## Computed density of states near the Fermi level and work function of films that contain tungsten

We calculated the density of states near the Fermi level and work function of 12 films that contain tungsten with PBEsol. The runs were done in Quantum ESPRESSO. The table below collects the results. Structural relaxation preceded these calculations and used PBE.

\begin{tabular}{lrrrr}
\hline
crystal & crystal structure & film & DOS within 0.2 eV of the Fermi level (states/eV per atom) & work function (eV) \\
\hline
InW2N3(10-10) & – & 8 Å, In at the surface & 0.423 & 3.767 \\
NbWSi4(010) & – & 12 Å, Si at the surface & 0.456 & 4.362 \\
Pt2W5Si5Ge3(110) & – & 12 Å, Pt at the surface & 0.539 & 5.074 \\
W2MoSi6(010) & Fmmm & 7.9 Å & 0.604 & 4.505 \\
W2B(101) & I4/mcm & 9.1 Å & 0.612 & 4.455 \\
TaW2N3(10-10) & – & 8 Å, Ta at the surface & 0.671 & 4.333 \\
TiWN(11-20) & P3m1 & 7.5 Å & 0.685 & 3.686 \\
Nb4W2C3(10-10) & – & 8 Å, W at the surface & 0.749 & 4.136 \\
WMo2(010) & Fmmm & 11.2 Å & 0.776 & 4.683 \\
MgW(100) & Cmmm & 11.8 Å & 0.793 & 3.674 \\
W2Mo(001) & Fmmm & 6.7 Å & 0.914 & 4.975 \\
W3Mo2(100) & C2/m & 6.5 Å & 1.026 & 4.449 \\
\hline
\end{tabular}

The density of states near the Fermi level and the work function show no clear relation in this table. The mean density of states near the Fermi level is 0.830 states/eV per atom over the 4 crystals that contain molybdenum. It is 0.616 states/eV per atom over the remaining crystals.